Comparison of crystals of space group C2/m by calculated mean nearest-neighbour distance and formation energy

For 7 crystals of space group C2/m, the mean nearest-neighbour distance and formation energy were calculated with SevenNet-0+D3(BJ) using SevenNet 0.13.0, and the results are given in the table.

```
crystal    mean nearest-neighbour distance (Å)  formation energy (eV/atom)
Sc5AlN6                                   2.17                       −1.97
Sc5InN6                                   2.23                       −1.77
CaCdCl4                                   2.68                       −1.93
RbAuBr3                                   2.68                       −1.06
Sc5GaN6                                   2.19                       −1.81
Sr2TaInO6                                 2.11                       −2.81
Y2InCu3O6                                 1.93                       −1.97
```

The mean nearest-neighbour distance grows monotonically as one element is moved down its group: Sc5AlN6 2.17 Å, Sc5GaN6 2.19 Å, Sc5InN6 2.23 Å. A broad positive relation between mean nearest-neighbour distance and formation energy is seen: the crystals with a larger mean nearest-neighbour distance mostly show a higher formation energy. Counter to the trend, CaCdCl4 shows a formation energy of −1.93 eV/atom, which is lower than the −1.77 eV/atom found for Sc5InN6, even though CaCdCl4 has the larger mean nearest-neighbour distance (2.68 Å against 2.23 Å).